### Table: lattice parameter a and density of crystals of space group P-6m2 that contain nitrogen

This table covers 9 crystals of space group P-6m2 that contain nitrogen. It shows lattice parameter a and density. These were computed with LDA, using SIESTA 5.4.2. With LDA, volumes tend to come out slightly too small. Densities are then slightly too high.

```
crystal   a (Å)  density (g/cm³)
AlBN2    2.8496              2.3
MgSiN2   3.2093              2.6
GaBN2    2.9181              3.7
GaBSbN   3.4823              4.8
InBN2    3.3487              5.6
BePbN2   3.4464              7.3
Ta2VN3   2.8537             12.9
Ta3CN2   2.9388             15.2
W5MoN6   2.8333             15.3
```

Is density related to lattice parameter a in this table? Not in any clear way. GaBN2 and Ta3CN2 have nearly the same lattice parameter a: 2.9181 Å and 2.9388 Å. Their density differs clearly: 3.7 g/cm³ against 15.2 g/cm³.